**Calculated formation energy, Fermi velocity, lattice parameter a and density of states near the Fermi level for crystals of space group P3m1 that contain iodine**

What follows is a table of 6 crystals of space group P3m1 that contain iodine, each given with its formation energy, Fermi velocity, lattice parameter a and density of states near the Fermi level. None of these figures was measured: they come from calculations with PBE+D3(BJ), carried out in GPAW 26.7.0.

```
crystal  formation energy (eV/atom)  mean Fermi velocity (×10⁵ m/s)  a (Å)  DOS within 0.2 eV of the Fermi level (states/eV per atom)
TaAsI                         -0.21                            4.09  3.587                                                       0.69
PtPI                          -0.20                            5.58  3.730                                                       0.43
IrAsI                         -0.10                            5.60  3.800                                                       0.45
TaSbI                         -0.02                            4.19  3.648                                                       0.72
TaBiI                          0.05                            3.96  3.412                                                       0.73
Cu2PI                          0.12                            4.43  3.765                                                       0.64
```

Of all the entries, IrAsI shows the largest lattice parameter a and TaBiI the smallest: 3.800 Å against 3.412 Å. Read row by row, the table suggests that the lattice parameter a mostly follows the Fermi velocity upward. The tendency does not hold everywhere. For PtPI, the Fermi velocity is 5.58 ×10⁵ m/s, above the 4.43 ×10⁵ m/s of Cu2PI, but the lattice parameter a of PtPI, 3.730 Å, is smaller than that of Cu2PI, 3.765 Å.